### Band gap, electron affinity and ionisation energy across films that contain arsenic

The table lists band gap, electron affinity and ionisation energy for 12 films that contain arsenic, calculated with PBEsol in Quantum ESPRESSO.

| crystal | crystal structure | film | band gap (eV) | electron affinity (eV) | ionisation energy (eV) |
|---|---|---|---|---|---|
| Sr3As4(010) | Fdd2 | 4.4 Å | 1.054 | 2.39 | 3.445 |
| Al2B2SbAs3(010) | Cm | 9.3 Å | 0.400 | 4.46 | 4.861 |
| Ga3In3SbAs5(100) | – | 12 Å, Sb at the surface | 0.914 | 3.97 | 4.881 |
| Al4SbAs2P(11-20) | R3m | 10.2 Å | 0.392 | 4.64 | 5.029 |
| AlGaAsN(11-20) | R3m | 5.4 Å | 0.302 | 4.73 | 5.030 |
| Ga3As2P(100) | Pmn2_1 | 5.9 Å | 0.211 | 4.93 | 5.140 |
| CdSnAs2(110) | I-42d | 4.3 Å | 1.057 | 4.22 | 5.279 |
| Ga4InAs2P3(11-20) | R3m | 4.0 Å | 1.662 | 3.75 | 5.412 |
| Al2Ga3AsP4(010) | Cm | 7.8 Å | 1.136 | 4.31 | 5.441 |
| B6As(10-11) | R-3m | 9.7 Å | 0.168 | 5.29 | 5.462 |
| Al3AsP2(010) | Imm2 | 17.6 Å | 0.865 | 4.63 | 5.497 |
| Al3Ga2AsP4(11-20) | R3m | 7.8 Å | 1.151 | 4.36 | 5.512 |

Crystals with a larger electron affinity mostly have a smaller band gap. Al3Ga2AsP4(11-20) and Sr3As4(010) go against this tendency. Al3Ga2AsP4(11-20) has the larger electron affinity (4.36 eV against 2.39 eV), yet its band gap is larger: 1.151 eV against 1.054 eV. A further case runs against the trend. Ga3In3SbAs5(100) has an electron affinity of 3.97 eV and a band gap of 0.914 eV, while Al2Ga3AsP4(010) has 4.31 eV and 1.136 eV, so Al2Ga3AsP4(010) has the larger electron affinity of the two, yet its band gap is larger.